## Calculated values of band gap, electron affinity and ionisation energy for a set of films with (010) faces that contain selenium

This table collects 10 films with (010) faces that contain selenium. Their band gap, electron affinity and ionisation energy were calculated with the unnamed code at the r2SCAN level. The structures used here were relaxed beforehand with PBEsol.

```
crystal            crystal structure    film  band gap (eV)  electron affinity (eV)  ionisation energy (eV)
HfTiSe4(010)                      Pc  19.4 Å            0.5                   5.504                   5.957
PdSeS(010)                    Pca2_1   5.7 Å            1.0                   4.477                   5.456
Pt2TeSe2S(010)                    Cm   3.8 Å            0.7                   4.193                   4.936
Ge4Sn2Te3Se3(010)                 Cm   6.3 Å            0.6                   4.169                   4.809
Bi2Se3(010)                     Pnma   8.2 Å            1.5                   4.158                   5.707
Zn2SeS(010)                       Cm   9.7 Å            2.7                   3.435                   6.098
ZnBe2CdTe3Se(010)                 Cm   8.2 Å            2.6                   3.210                   5.761
Na2CeYSe4(010)                  C2/m   4.2 Å            0.9                   3.106                   4.038
Zn5TeSe2S2(010)                 Imm2   4.0 Å            2.3                   3.052                   5.388
Mg5Se2S3(010)                     Cm   4.1 Å            3.9                   2.959                   6.883
```

The band gap mostly runs against the electron affinity: when the electron affinity is larger, the band gap is usually smaller. One exception is PdSeS(010). Its electron affinity is larger than that of Ge4Sn2Te3Se3(010) (4.477 eV against 4.169 eV), yet its band gap is larger (1.0 eV against 0.6 eV). Although Na2CeYSe4(010) and Zn5TeSe2S2(010) match closely in electron affinity, at 3.106 eV and 3.052 eV, they differ clearly in band gap, at 0.9 eV and 2.3 eV.